# Computed electron affinity, ionisation energy and band gap for films that contain germanium

The table below lists the electron affinity, ionisation energy and band gap of 16 films that contain germanium, all calculated with LDA in SIESTA 5.4.2. The calculations start from structures that had already been relaxed with PBEsol.

```
crystal          crystal structure              film  electron affinity (eV)  ionisation energy (eV)  band gap (eV)
GeC(10-10)                wurtzite  11.2 Å, H-capped                    1.84                    4.43            2.6
GeSn2C(100)                 Pmn2_1             7.8 Å                    4.28                    4.56            0.3
Si3Ge2Sn(100)                 Imm2   6.0 Å, H-capped                    3.53                    4.59            1.1
Si2Ge3Sn(11-20)               P3m1   6.1 Å, H-capped                    3.36                    4.78            1.4
SiGe(001)                     C2/c  13.9 Å, H-capped                    3.89                    4.84            1.0
Ge3Sn(11-20)                   R3m   4.2 Å, H-capped                    3.31                    4.97            1.7
GeSe(11-20)                    R3m            15.7 Å                    4.42                    4.98            0.6
Ge3TeSeS(010)                   Cm             5.9 Å                    4.41                    5.00            0.6
SiGe5C6(10-10)                P31m             4.8 Å                    4.86                    5.03            0.2
ZnGeAsP(11-20)                 R3m             3.9 Å                    4.42                    5.56            1.1
Si2GeSn(11-20)                P3m1   4.1 Å, H-capped                    2.78                    5.56            2.8
ZnGeN2(100)                 Pna2_1             8.2 Å                    4.48                    5.66            1.2
Si2GeN4(010)                P2_1/m             4.4 Å                    5.47                    6.11            0.6
Al2Ga2GeO8(001)               C2/m             7.6 Å                    5.83                    7.01            1.2
TiGeO4(010)                   Cmmm             6.4 Å                    6.34                    8.03            1.7
GeO2(100)                   rutile            13.3 Å                    6.70                    8.43            1.7
```

Of all the crystals in the table, GeO2(100) shows the highest ionisation energy (8.43 eV) and GeC(10-10) the lowest (4.43 eV). In general, a higher ionisation energy goes along with a larger electron affinity in this set. This is not without exceptions. Si2GeSn(11-20), whose ionisation energy of 5.56 eV is higher than that of GeSn2C(100) (4.56 eV), has an electron affinity of 2.78 eV, which is smaller than the 4.28 eV of GeSn2C(100). Averaged over the 3 entries that contain oxygen, the ionisation energy is 7.82 eV, compared with 5.08 eV for the rest.